# Calculated values of change in volume per atom and substitution energy for silver-doped crystals

The following table contains calculated change in volume per atom and substitution energy for 12 silver-doped crystals. The calculations were done with PET-OMat-S in UPET.

| crystal | crystal structure | defect | change in volume (%) | substitution energy (eV) |
|---|---|---|---|---|
| Cu2HgSiTe4 | I-42m | Ag-doped, cell of 40 atoms | −0.7 | −0.060 |
| Mg3CdO4 | Amm2 | Ag-doped, cell of 32 atoms | −0.2 | 2.646 |
| Al4CuRu | I422 | Ag-doped, cell of 24 atoms | 0.0 | 2.029 |
| TiAu2 | I4/mmm | Ag-doped, cell of 27 atoms | 0.0 | 0.639 |
| Ti3TaSi4 | Pmmm | Ag-doped, cell of 32 atoms | 0.5 | 2.336 |
| AlRu | CsCl type | Ag-doped, cell of 32 atoms | 0.8 | 0.358 |
| Na3BiO4 | P2/c | Ag-doped, cell of 32 atoms | 1.2 | 2.740 |
| SrTi2PbO6 | I4mm | Ag-doped, cell of 40 atoms | 1.3 | 2.681 |
| MgCN2 | R-3m | Ag-doped, cell of 64 atoms | 1.5 | 4.644 |
| SrCu2Sb2 | Cmme | Ag-doped, cell of 30 atoms | 1.6 | 0.140 |
| Y2NiPtBi2 | R3m | Ag-doped, cell of 24 atoms | 2.4 | 0.686 |
| AlCoCu | half-Heusler | Ag-doped, cell of 24 atoms | 2.6 | 0.854 |

I could not identify a clear trend linking the changes in volume per atom to the substitution energies in this set. Ag-doped MgCN2 has the highest substitution energy in the table, at 4.644 eV, while the lowest substitution energy, −0.060 eV, belongs to Ag-doped Cu2HgSiTe4.

Each defect is neutral. Atoms added or removed are exchanged with the pure elements, and the energies are given on that basis.